The following 14 point defects in crystals that contain germanium are listed with their distance to the site's neighbours and change in volume per atom, as calculated in SevenNet with SevenNet-l3i5.

| crystal | crystal structure | defect | mean distance to neighbours (Å) | change in volume (%) |
|---|---|---|---|---|
| SiGe2Pb | P-4m2 | B-doped, cell of 32 atoms | 2.103 | -2.50 |
| MgGeN2 | P3m1 | Fe-doped, +2% biaxial strain in the (0001) plane, cell of 36 atoms | 1.709 | -0.64 |
| ZnAg2GeTe4 | I-4 | V-doped, cell of 32 atoms | 2.586 | -0.34 |
| Ta2W3Si8Ge2 | Fmm2 | 25% Ga | 2.689 | -0.13 |
| Li2GePbSe4 | I-4 | Sn-doped, cell of 32 atoms | 2.966 | -0.07 |
| GeN2 | Pa-3 | F-doped, cell of 24 atoms | 2.074 | 1.20 |
| SiGe | zinc blende | 25% Au | 2.533 | 1.26 |
| Si7Ge | Amm2 | Bi-doped, cell of 32 atoms | 2.652 | 2.19 |
| GeO2 | P3_221 | 16.7% Al | 1.758 | 2.29 |
| ThGeTe | I4/mmm | 25% Sn | 3.119 | 2.40 |
| Ge3N4 | Fd-3m | 8.33% In | 2.080 | 2.71 |
| Si3Ge3N8 | Pm | Ga-doped, cell of 28 atoms | 1.907 | 2.91 |
| Ag2HgGeTe3S | Cm | Br-doped, cell of 32 atoms | 2.978 | 3.23 |
| SiGe3O8 | P2 | Bi-doped, cell of 24 atoms | 2.176 | 7.74 |

For these crystals, distance to the site's neighbours and change in volume per atom are not related in any evident way. Of the crystals listed, Bi-doped SiGe3O8 has the largest change in volume per atom and B-doped SiGe2Pb the smallest. B-doped SiGe2Pb and Ge3N4 with 8.33% In have nearly the same distance to the site's neighbours (2.103 Å and 2.080 Å) but clearly different changes in volume per atom (-2.50 % and 2.71 %).